Results for crystals that contain oxygen: effective electron mass, band gap and effective hole mass

The effective electron mass, band gap and effective hole mass of 11 crystals that contain oxygen were computed at the TASK level with GPAW 26.7.0. The table below collects the results. Structural relaxation had been done earlier with r2SCAN, and those structures were used as input. Mean atomic masses were taken from the formulas and did not come from the calculations.

```
crystal    structure  electron mass (mₑ)  band gap (eV)  hole mass (mₑ)  mean atomic mass (u)
Sr3SiO         Pm-3m                 0.1           0.66             0.1                  61.4
Ge3SnO8         C2/m                 0.3           2.79             1.2                  38.7
SiGe2SnO8         Pm                 0.3           3.41             1.5                  35.0
SiGe2SnO8        P-1                 0.3           3.48             1.4                  35.0
Ba3MgO4        Pm-3m                 0.4           2.78             0.9                  62.5
Si2GeSnO8        P-1                 0.4           4.28             1.4                  31.3
Si3SnO8         C2/m                 0.5           5.34             1.3                  27.6
ZrSiGe2O8         Pm                 0.6           2.76             1.6                  32.7
Ba2ZrTiO6      Fm-3m                 0.7           3.25             1.4                  51.0
Ba2HfTiO6      Fm-3m                 0.8           3.31             1.2                  59.7
NbAlSi2O8      I-4m2                 1.9           4.05             2.1                  25.3
```

- At 2.1 mₑ, NbAlSi2O8 showed the largest effective hole mass of the table. Sr3SiO showed the smallest effective hole mass, at 0.1 mₑ.
- Crystals with a larger effective hole mass mostly had a lower mean atomic mass.
- SiGe2SnO8 (Pm) and Si3SnO8 did not follow this tendency. SiGe2SnO8 (Pm) had the larger effective hole mass of the two (1.5 mₑ against 1.3 mₑ), but its mean atomic mass of 35.0 u was higher than the 27.6 u of Si3SnO8.